# Results for films with (111) faces that contain aluminium: mean nearest-neighbour distance and surface energy

This table holds calculated values of the mean nearest-neighbour distance and surface energy for 8 films with (111) faces that contain aluminium, obtained with PET-OMAD-S in UPET.

| crystal | crystal structure | film | mean nearest-neighbour distance (Å) | surface energy (J/m²) |
|---|---|---|---|---|
| Al2Pd(111) | antifluorite | 13.7 Å | 2.5126 | 1.149 |
| Al3Ag(111) | Cu3Au type | 9.3 Å | 2.8315 | 0.754 |
| Al2Pt(111) | antifluorite | 13.6 Å | 2.5213 | 1.201 |
| Al3Cu(111) | Cu3Au type | 4.5 Å | 2.6503 | 0.865 |
| Al(111) | fcc | 11.5 Å | 2.8363 | 0.951 |
| Al2Au(111) | antifluorite | 10.4 Å | 2.5715 | 1.066 |
| Zr3Al(111) | Cu3Au type | 10.1 Å | 2.9726 | 1.659 |
| HfAl3(111) | Cu3Au type | 21.1 Å | 2.8339 | 1.215 |

The mean nearest-neighbour distance ranges from 2.5126 Å for Al2Pd(111) to 2.9726 Å for Zr3Al(111). Comparing the surface energy with the mean nearest-neighbour distance, we see no consistent pattern in this table.